What follows are the calculated formation energy, density and mean nearest-neighbour distance of 17 crystals that contain indium. The method was PBEsol, and the program was CP2K.

<table>
<tr><th>crystal</th><th>structure</th><th>formation energy (eV/atom)</th><th>density (g/cm³)</th><th>mean nearest-neighbour distance (Å)</th></tr>
<tr><td>InB3O6</td><td>C2</td><td>-2.176</td><td>3.290</td><td>1.46</td></tr>
<tr><td>Al3InO6</td><td>R-3</td><td>-2.644</td><td>4.550</td><td>1.90</td></tr>
<tr><td>GaInCu2O4</td><td>P-3m1</td><td>-1.174</td><td>6.226</td><td>1.91</td></tr>
<tr><td>Al2InN3</td><td>Cmc2_1</td><td>-0.938</td><td>4.799</td><td>1.93</td></tr>
<tr><td>ScAl2InO6</td><td>R3</td><td>-2.790</td><td>4.948</td><td>1.94</td></tr>
<tr><td>Al2GaInN4</td><td>P-42m</td><td>-0.854</td><td>5.085</td><td>1.96</td></tr>
<tr><td>In2Ni6C</td><td>Fm-3m</td><td>-0.149</td><td>9.288</td><td>2.07</td></tr>
<tr><td>ScInO3</td><td>R3c</td><td>-2.595</td><td>5.614</td><td>2.08</td></tr>
<tr><td>RbHf2InO6</td><td>P4/mmm</td><td>-2.629</td><td>7.311</td><td>2.15</td></tr>
<tr><td>Al2In4B2Sb3As5</td><td>Amm2</td><td>0.050</td><td>5.203</td><td>2.39</td></tr>
<tr><td>Al3In2P5</td><td>R3m</td><td>-0.418</td><td>3.411</td><td>2.41</td></tr>
<tr><td>Al3InSbAsP2</td><td>Pmm2</td><td>-0.330</td><td>3.805</td><td>2.47</td></tr>
<tr><td>Al2In2SbP3</td><td>Amm2</td><td>-0.277</td><td>4.084</td><td>2.48</td></tr>
<tr><td>InAgSe2</td><td>I-42d</td><td>-0.357</td><td>5.684</td><td>2.62</td></tr>
<tr><td>CaInGe</td><td>P-62m</td><td>-0.469</td><td>5.112</td><td>2.92</td></tr>
<tr><td>La2In8Ir</td><td>P4/mmm</td><td>-0.459</td><td>8.473</td><td>3.06</td></tr>
<tr><td>In2Sn</td><td>antifluorite</td><td>0.061</td><td>6.252</td><td>3.11</td></tr>
</table>

In2Sn has the largest mean nearest-neighbour distance in the table. The smallest belongs to InB3O6. In most cases, the crystals with the higher formation energy also show the larger mean nearest-neighbour distance. In2Ni6C and CaInGe break the pattern. The formation energy of In2Ni6C, -0.149 eV/atom, is higher than the -0.469 eV/atom of CaInGe. Even so, its mean nearest-neighbour distance is smaller: 2.07 Å against 2.92 Å.